Crystals that contain hafnium: band gaps

For 8 crystals that contain hafnium, we calculated the band gaps with revPBE, using ABINIT. The results are collected in the table that follows. The atomic positions and cell shapes come from an earlier relaxation with LDA, a different method from the one used for the values themselves. Only the mean atomic mass does not come from the calculations, since it is determined by the formula. As a rule, revPBE underestimates band gaps compared with measurement.

| crystal | mean atomic mass (u) | band gap (eV) |
|---|---|---|
| Ba2ZrHfO6 (Fm-3m) | 64 | 3.527 |
| HfS2 (Pca2_1) | 81 | 1.085 |
| HfS2 (P4_2/nmc) | 81 | 0.669 |
| HfS2 (P2_1/c) | 81 | 0.737 |
| HfS2 (fluorite) | 81 | 0.000 |
| ZrHf2TiO8 (I-4) | 52 | 3.506 |
| Hf3TiO8 (I-42m) | 59 | 3.489 |
| SrCaHf2O6 (Imm2) | 58 | 4.357 |

On the whole, the mean atomic mass and the band gap move in opposite directions: where the mean atomic mass is higher, the band gap is usually smaller. Compare Ba2ZrHfO6 and ZrHf2TiO8: the mean atomic mass is higher for Ba2ZrHfO6 (64 u, against 52 u), while the band gap is larger (3.527 eV, against 3.506 eV). If we separate the 4 crystals that contain sulfur from the rest, the mean band gap comes to 0.623 eV for that group and 3.720 eV for the others.